Crystals of four elements, volume per atom, effective electron mass and effective hole mass

The numbers in this table are calculated, not measured: volume per atom, effective electron mass and effective hole mass for 9 crystals of four elements, from AM05 runs in VASP 6.6.1.

\begin{tabular}{lrrr}
\hline
crystal & volume per atom (Å³) & electron mass (mₑ) & hole mass (mₑ) \\
\hline
GaCuTeS (Cc) & 22.3 & 0.09 & 0.23 \\
AlGaIn2Se4 (Pm) & 24.7 & 0.24 & 0.44 \\
NbInPb2O6 (Amm2) & 14.5 & 0.85 & 0.71 \\
Sr2H2BrCl (P4mm) & 20.5 & 0.55 & 0.82 \\
NaLiSO (P3m1) & 16.9 & 0.58 & 1.14 \\
Ba2TiPbO6 (P4/mmm) & 14.1 & 0.29 & 1.25 \\
YV2AlO8 (I-4) & 10.5 & 3.26 & 1.67 \\
NaNb2HO6 (R3) & 12.0 & 1.03 & 2.08 \\
LuYV2O8 (I-4) & 11.5 & 2.45 & 2.09 \\
\hline
\end{tabular}

Roughly speaking, volume per atom runs against effective electron mass: a larger effective electron mass mostly goes with a smaller volume per atom. NaLiSO and Ba2TiPbO6 don't fit this. The effective electron mass of NaLiSO is larger (0.58 mₑ vs. 0.29 mₑ), but its volume per atom of 16.9 Å³ is larger than the 14.1 Å³ of Ba2TiPbO6. The volume per atom runs from 10.5 Å³ for YV2AlO8 up to 24.7 Å³ for AlGaIn2Se4.